Densities of states near the Fermi level of crystals of space group Pm-3m

This table holds densities of states near the Fermi level for 9 crystals of space group Pm-3m. The calculations used WC as implemented in Elk. Before the calculations, the structures were relaxed with r2SCAN. Unlike the other columns, the mean atomic mass follows directly from the formula.

| crystal | DOS within 0.2 eV of the Fermi level (states/eV per atom) | mean atomic mass (u) |
|---|---|---|
| LaB6 | 0.13 | 29.11 |
| CaCd3O4 | 0.11 | 55.16 |
| SrCd3O4 | 0.15 | 61.11 |
| CaGa6 | 0.22 | 65.49 |
| Ge | 0.47 | 72.63 |
| As | 0.41 | 74.92 |
| Cd3HgO4 | 0.12 | 75.23 |
| Sn | 0.59 | 118.71 |
| Bi | 0.55 | 208.98 |

- Crystals with a higher density of states near the Fermi level mostly have a higher mean atomic mass as well.
- Not all crystals follow this. CaGa6 has a higher density of states near the Fermi level than Cd3HgO4, 0.22 states/eV per atom against 0.12 states/eV per atom. Its mean atomic mass, 65.49 u, is still lower than the 75.23 u of Cd3HgO4.
- The mean density of states near the Fermi level is 0.13 states/eV per atom for the 3 crystals that contain cadmium and 0.40 states/eV per atom for the rest.
- Of all crystals here, Sn has the highest density of states near the Fermi level (0.59 states/eV per atom) and CaCd3O4 the lowest density of states near the Fermi level (0.11 states/eV per atom).